**Calculated values of maximum shift of a host atom and defect formation energy across point defects in crystals that contain aluminium**

For 8 point defects in crystals that contain aluminium, the table reports the maximum shift of a host atom and defect formation energy. All entries come from PBE calculations that we run in GPAW.

```
crystal      crystal structure                                      defect  max. shift of a host atom (Å)  defect formation energy (eV)
Al                    P6_3/mmc           Al interstitial, cell of 49 atoms                           1.18                         2.719
AlGaS3                    C2/m                Ga vacancy, cell of 29 atoms                           0.73                         3.665
Al3Ga3SbAs5               P3m1  Al vacancy (site 2 of 3), cell of 35 atoms                           0.34                         3.596
Al2Ru                   I4/mmm            H interstitial, cell of 28 atoms                           0.23                         0.892
LiAl2Ir                Heusler                Ir vacancy, cell of 31 atoms                           0.08                         3.136
AlGaInAs3                 P3m1         As-on-In antisite, cell of 24 atoms                           0.07                         1.374
NbAlFe2                Heusler         Nb-on-Al antisite, cell of 32 atoms                           0.06                         1.889
ZnAl                      R-3m         Al-on-Zn antisite, cell of 50 atoms                           0.03                        -0.013
```

The table spans defect formation energy values between -0.013 eV, for the Al-on-Zn antisite in ZnAl, and 3.665 eV, for the Ga vacancy in AlGaS3. The maximum shift of a host atom and the defect formation energy follow a common trend: where the maximum shift of a host atom is larger, the defect formation energy is usually higher too. The trend does not hold for the Al interstitial in Al and the Al vacancy in Al3Ga3SbAs5. Although the maximum shift of a host atom of the Al interstitial in Al is larger (1.18 Å against 0.34 Å), its defect formation energy is lower (2.719 eV against 3.596 eV). We split the table into the 3 crystals that contain gallium and the others. Their mean defect formation energy is 2.878 eV and 1.725 eV, respectively. All defects are neutral, and their energies refer to atoms exchanged with the pure elements.